The following table contains calculated values: the degree of spin polarisation near the Fermi level, net spin moment per atom and formation energy of 7 crystals that contain cobalt, obtained with PBEsol in Quantum ESPRESSO.

```
crystal	degree of spin polarisation (%)	net moment per atom (μB)	formation energy (eV/atom)
FeCo6Ni (Pm)	70	1.6	0.02
Co3Pd2 (R-3m)	67	1.2	0.10
Fe3Co2Ni3 (P-4m2)	57	1.6	-0.03
FeCo (Imma)	57	2.2	-0.02
Fe2CoNi2Pt3 (Pmm2)	42	1.3	-0.17
MnCoNi5Ir (Pmmm)	28	1.1	0.00
Mn2CoNi4Pd (Pmmm)	12	1.2	-0.04
```

- A tendency can be seen in the table: a higher formation energy mostly comes with a higher degree of spin polarisation near the Fermi level.
- An exception is MnCoNi5Ir. Its formation energy of 0.00 eV/atom exceeds the -0.03 eV/atom of Fe3Co2Ni3, but its degree of spin polarisation near the Fermi level, 28 %, is lower than that of Fe3Co2Ni3, 57 %.
- The degree of spin polarisation near the Fermi level ranges from 12 % for Mn2CoNi4Pd to 70 % for FeCo6Ni.